Gap between filled and empty levels, change in volume per atom and distance to the site's neighbours of selenium-doped crystals that contain oxygen

This page lists the gap between filled and empty levels, change in volume per atom and distance to the site's neighbours of 7 selenium-doped crystals that contain oxygen. I calculated all values with r2SCAN in the unnamed plane-wave code.

```
crystal	crystal structure	defect	gap between filled and empty levels (eV)	change in volume (%)	mean distance to neighbours (Å)
Ga4GeO8	C2/m	Se-doped, cell of 39 atoms	2.544	2.1	2.3941
CaTa4O11	P6_322	Se-doped, cell of 32 atoms	2.381	2.3	2.5876
WO3	P4/nmm	Se-doped, cell of 32 atoms	1.716	-4.8	1.7448
TiO2	P4_2/mnm	Se-doped, cell of 48 atoms	1.623	3.9	2.4213
ZnGeO3	R3c	Se-doped, cell of 40 atoms	1.366	5.2	2.2714
PbO2	Pa-3	Se-doped, cell of 24 atoms	0.000	5.4	2.6090
Ba3ZnN2O	P4/mmm	Se-doped, cell of 28 atoms	0.000	4.7	2.2167
```

Of all entries, Se-doped PbO2 has the largest change in volume per atom, at 5.4 %, and Se-doped WO3 has the smallest, at -4.8 %. As a rule, the larger the gap between filled and empty levels, the smaller the change in volume per atom, although the trend is not strict. One case against the trend: for Se-doped Ga4GeO8 the gap between filled and empty levels is 2.544 eV and the change in volume per atom is 2.1 %, for Se-doped WO3 the gap between filled and empty levels is 1.716 eV and the change in volume per atom is -4.8 %. The larger gap between filled and empty levels here comes with the larger change in volume per atom.